Computed elastic constant C13, longitudinal speed of sound and elastic constant C11 for crystals that contain bismuth

For 10 crystals that contain bismuth, the table gives the elastic constant C13, longitudinal speed of sound and elastic constant C11. The calculations used MACE-MPA-0 as implemented in MACE 0.3.16.

| crystal | structure | C13 (GPa) | longitudinal speed of sound (km/s) | C11 (GPa) |
|---|---|---|---|---|
| TiAlBi2O6 | P4/mmm | 117.99 | 5.63 | 276.50 |
| Li2NbBiO6 | R-3 | 82.05 | 6.04 | 208.89 |
| NaHf2BiO6 | R3 | 68.01 | 5.06 | 231.59 |
| AuRhBi4 | I422 | 61.65 | 2.62 | 95.13 |
| AgBiO2 | R-3m | 60.21 | 3.59 | 103.31 |
| Ba2NbBiO6 | P4/mmm | 51.00 | 5.02 | 215.60 |
| Na2VBiO6 | R3 | 50.09 | 4.78 | 156.15 |
| InFeBi2O6 | R3 | 47.52 | 4.23 | 178.85 |
| GaFeBi2O6 | R3 | 38.23 | 4.34 | 211.35 |
| RbBiTe2 | P6_3/mmc | 11.54 | 2.51 | 36.91 |

The longitudinal speed of sound ranges from 2.51 km/s for RbBiTe2 to 6.04 km/s for Li2NbBiO6. Crystals with a higher longitudinal speed of sound mostly have a higher elastic constant C11 as well. An exception is Li2NbBiO6. Its longitudinal speed of sound is higher than that of NaHf2BiO6 (6.04 km/s against 5.06 km/s), but its elastic constant C11 is lower: 208.89 GPa against 231.59 GPa.